## Crystals of space group Pmc2_1: maximum zone-centre phonon frequency without LO shift, Young's modulus, formation energy and longitudinal speed of sound

This table contains 7 crystals of space group Pmc2_1. Their maximum zone-centre phonon frequency without LO shift, Young's modulus, formation energy and longitudinal speed of sound were computed with PBEsol in VASP 6.6.1.

| crystal | max. phonon at Γ, no LO shift (cm⁻¹) | Young's modulus (GPa) | formation energy (eV/atom) | longitudinal speed of sound (km/s) |
|---|---|---|---|---|
| MgZnSe2 | 290.55 | 52.0 | −0.93 | 4.381 |
| PdPtSi2 | 392.68 | 197.8 | −0.68 | 5.304 |
| CoPtSi2 | 438.97 | 259.2 | −0.73 | 5.877 |
| GaInN2 | 646.47 | 194.1 | −0.30 | 6.240 |
| AlGaPN | 695.47 | 167.6 | −0.61 | 7.398 |
| Al2PN | 665.00 | 164.1 | −0.87 | 8.738 |
| B2PN | 956.07 | 498.7 | −0.46 | 12.769 |

The maximum zone-centre phonon frequency without LO shift ranges from 290.55 cm⁻¹ for MgZnSe2 to 956.07 cm⁻¹ for B2PN. A general tendency is observed for the maximum zone-centre phonon frequency without LO shift and the longitudinal speed of sound to rise together. An exception is formed by AlGaPN and Al2PN: AlGaPN has the higher maximum zone-centre phonon frequency without LO shift (695.47 cm⁻¹ against 665.00 cm⁻¹), yet its longitudinal speed of sound is lower (7.398 km/s against 8.738 km/s).